Calculated maximum zone-centre phonon frequency without LO shift, density, elastic constant C12 and mean nearest-neighbour distance of crystals of space group F-43m that contain tungsten

Listed below are 12 crystals of space group F-43m that contain tungsten together with their maximum zone-centre phonon frequency without LO shift, density, elastic constant C12 and mean nearest-neighbour distance. These values were obtained from calculations with PET-OMAD-S performed in UPET.

```
crystal  max. phonon at Γ, no LO shift (cm⁻¹)  density (g/cm³)  C12 (GPa)  mean nearest-neighbour distance (Å)
WTeS                                   414.25            8.721      54.71                                2.525
NbWMo2                                 235.98           12.238     167.57                                2.744
TaW2Mo                                 222.30           16.734     188.05                                2.749
TiAlWMo                                339.08            9.636     186.33                                2.707
AlAgRuW                                268.60           11.677     212.86                                2.686
TaRuW2                                 200.69           17.305     214.33                                2.726
TaRuWMo                                234.50           15.112     208.07                                2.717
TiTaRuW                                285.68           13.934     165.54                                2.709
TaCuW2                                 189.92           16.638     229.27                                2.707
TaNbW2                                 228.46           16.134     179.31                                2.778
TiTaAlW                                318.96           11.412     158.21                                2.749
TaNbRuW                                246.00           14.619     171.46                                2.742
```

The elastic constant C12 was highest for TaCuW2, at 229.27 GPa, and lowest for WTeS, at 54.71 GPa. In most cases, a higher elastic constant C12 was accompanied by a lower maximum zone-centre phonon frequency without LO shift. A comparison of AlAgRuW and TaNbW2 gave a contrary result: AlAgRuW had a higher elastic constant C12 (212.86 GPa, against 179.31 GPa for TaNbW2), but its maximum zone-centre phonon frequency without LO shift was higher (268.60 cm⁻¹, against 228.46 cm⁻¹). The elastic constant C12 was almost equal for TaW2Mo (188.05 GPa) and TiAlWMo (186.33 GPa), whereas the maximum zone-centre phonon frequency without LO shift was 222.30 cm⁻¹ for the former and 339.08 cm⁻¹ for the latter.